Change in volume per atom, distance to the site's neighbours and density of states near the Fermi level across point defects in crystals that contain copper

Logged here are 11 point defects in crystals that contain copper with their change in volume per atom, distance to the site's neighbours and density of states near the Fermi level, computed at the HSE06 level using the unnamed code.

```
crystal     crystal structure                      defect  change in volume (%)  mean distance to neighbours (Å)  DOS within 0.4 eV of the Fermi level (states/eV per atom)
Cu2GeS3                  Imm2  Si-doped, cell of 30 atoms                -0.878                            2.169                                                      0.010
SrCuO2                 P4/mmm                    12.5% Sb                 2.901                            2.035                                                      0.134
BeCu2GeSe4              I-42m  As-doped, cell of 32 atoms                -0.166                            2.344                                                      0.135
Sr2Cu3O5                 Cmmm   S-doped, cell of 40 atoms                 2.026                            2.106                                                      0.169
AlCuPt2                P4/mmm                      25% Si                -0.413                            2.688                                                      0.176
Al3Cu2                  P-3m1  Si-doped, cell of 30 atoms                -0.015                            2.481                                                      0.223
CuRh2Si               Heusler  Ru-doped, cell of 32 atoms                 0.007                            2.508                                                      0.292
NiCuPdSn                 Pmmm                    12.5% Ag                 0.701                            2.756                                                      0.317
TiAlCu2               Heusler  Zr-doped, cell of 32 atoms                 1.495                            2.695                                                      0.325
Al2Cu                  I4/mcm                      25% Ti                 5.875                            2.678                                                      0.330
CuPd2Sn                  Pmmm                    6.25% Au                 0.682                            2.849                                                      0.380
```

Density of states near the Fermi level runs from 0.010 states/eV per atom for Si-doped Cu2GeS3 up to 0.380 states/eV per atom for CuPd2Sn with 6.25% Au. Density of states near the Fermi level and distance to the site's neighbours broadly go together here: a higher density of states near the Fermi level usually comes with a larger distance to the site's neighbours. It does not hold for Ru-doped CuRh2Si against AlCuPt2 with 25% Si: density of states near the Fermi level 0.292 states/eV per atom against 0.176 states/eV per atom, but distance to the site's neighbours 2.508 Å against 2.688 Å, so the distance to the site's neighbours of Ru-doped CuRh2Si is smaller.